# Calculated lattice parameter a and basal-plane Drude plasma energy for crystals of space group R-3m that contain germanium

For 6 crystals of space group R-3m that contain germanium, lattice parameter a and basal-plane Drude plasma energy were calculated with PBEsol in VASP and are given in the table.

```
crystal  a (Å)  basal-plane Drude plasma energy (eV)
CaGe2    3.948                                  1.96
Sc2GeTe  3.960                                  2.82
Sc2GeSe  3.819                                  3.07
Sc2GeS   3.715                                  3.22
TiNbGe2  3.625                                  3.97
PtGeO2   3.006                                  4.99
```

The highest basal-plane Drude plasma energy was found for PtGeO2, at 4.99 eV. The lowest basal-plane Drude plasma energy was that of CaGe2, at 1.96 eV. A tendency showed between lattice parameter a and basal-plane Drude plasma energy: as one rose, the other mostly fell. Against this tendency, Sc2GeTe had a larger lattice parameter a than CaGe2 (3.960 Å and 3.948 Å) but a higher basal-plane Drude plasma energy (2.82 eV and 1.96 eV).